**Crystals of two elements: volume per atom and density**

For 9 crystals of two elements, the volume per atom and density below were calculated with PBE+SOC in VASP.

| crystal | structure | volume per atom (Å³) | density (g/cm³) |
|---|---|---|---|
| NaI | zinc blende | 45.94 | 2.7 |
| SrCl2 | fluorite | 29.19 | 3.0 |
| CsBr | CsCl type | 42.28 | 4.2 |
| GaGe | zinc blende | 24.34 | 4.9 |
| SrTe | CsCl type | 34.16 | 5.2 |
| CdTe | zinc blende | 36.25 | 5.5 |
| TlCl | CsCl type | 29.59 | 6.7 |
| NbIr | P4/mmm | 16.08 | 14.7 |
| TaN | WC type | 10.92 | 14.8 |

Where the density is higher, the volume per atom tends to be smaller. The tendency does not hold for CdTe against SrCl2. With a density of 5.5 g/cm³ against 3.0 g/cm³, CdTe still has a volume per atom of 36.25 Å³, which is larger than the 29.19 Å³ of SrCl2. The higher density of CdTe comes from its heavier atoms alone: mean atomic mass 120.0 u, compared with 52.8 u for SrCl2. This outweighs its larger volume per atom, since density is mass over volume per atom.